I have now computed densities of states near the Fermi level for 11 crystals of space group Pnma with r2SCAN, running VASP 6.6.1, and the results are collected in the following table. All structures were relaxed beforehand with PBEsol, and I kept them fixed for the calculations reported here. The column of mean atomic mass is derived from the formula of each crystal rather than calculated.

```
crystal,mean atomic mass (u),DOS within 0.2 eV of the Fermi level (states/eV per atom)
NbP,61.9,0.352
CrAs,63.5,0.335
MnAs,64.9,0.529
CrP,41.5,0.734
MoP,63.5,0.461
PtGe,133.9,0.218
MnB,32.9,0.209
YCu,76.2,0.637
WP,107.4,0.357
PtSi,111.6,0.210
RuP,66.0,0.493
```

The values of mean atomic mass do not follow the density of states near the Fermi level in any obvious way. For the series CrP 0.734 states/eV per atom, MoP 0.461 states/eV per atom, WP 0.357 states/eV per atom, in which a single element moves down its group, each step gives a smaller value of density of states near the Fermi level.